Using rev-vdW-DF2 in VASP 6.6.1, we obtain the formation energy, mean nearest-neighbour distance and maximum atomic spin moment of 10 crystals of two elements. The table below lists the results.

\begin{tabular}{lrrr}
\hline
crystal & formation energy (eV/atom) & mean nearest-neighbour distance (Å) & max. spin moment of an atom (μB) \\
\hline
MoO2 (fluorite) & -1.873 & 2.1354 & 1.8 \\
CeTe3 (Cmcm) & -0.982 & 3.1785 & 0.7 \\
MnCl2 (fluorite) & -0.890 & 2.7268 & 4.5 \\
FeCl2 (CdI2 type) & -0.843 & 2.4491 & 3.5 \\
CoCl2 (R-3m) & -0.684 & 2.4147 & 2.5 \\
MnS2 (R-3m) & -0.667 & 2.3185 & 2.7 \\
MnSi (P2\_13) & -0.465 & 2.2746 & 1.0 \\
CrSe2 (CdI2 type) & -0.442 & 2.4787 & 2.5 \\
CrTe2 (P-3m1) & -0.152 & 2.6835 & 2.7 \\
FeCo (CsCl type) & -0.027 & 2.4405 & 2.7 \\
\hline
\end{tabular}

The table shows no clear relation between the formation energy and the maximum atomic spin moment.